I calculated maximum atomic spin moment and change in volume per atom for 7 point defects in crystals that contain fluorine with PBEsol, using SIESTA. The results are collected in the table below.

```
crystal    crystal structure                                                              defect  max. spin moment of an atom (μB)  change in volume (%)
PbF2                    R-3m                       25% Bi, −3% biaxial strain in the (111) plane                              0.56                 1.620
LiInTl2F6              Fm-3m                                          Sn-doped, cell of 40 atoms                              0.35                 0.884
Li4NF                 I4_1/a                                           C-doped, cell of 48 atoms                              0.57                 1.604
CaF2                  I4/mmm                        25% O, −2% biaxial strain in the (001) plane                              0.86                 3.257
MgHgF4                  Cmmm  O-doped, −0.8% biaxial strain in the (100) plane, cell of 24 atoms                              0.63                 0.475
MgF2                  rutile                      25% O, −2.4% biaxial strain in the (001) plane                              0.86                 1.403
Mg3ZnF8                 Pmmm                                          Ag-doped, cell of 36 atoms                              0.56                 2.612
```

The largest change in volume per atom in the table belongs to CaF2 with 25% O (3.257 %), the smallest to O-doped MgHgF4 (0.475 %). No clear connection between the maximum atomic spin moment and the change in volume per atom shows up in these results.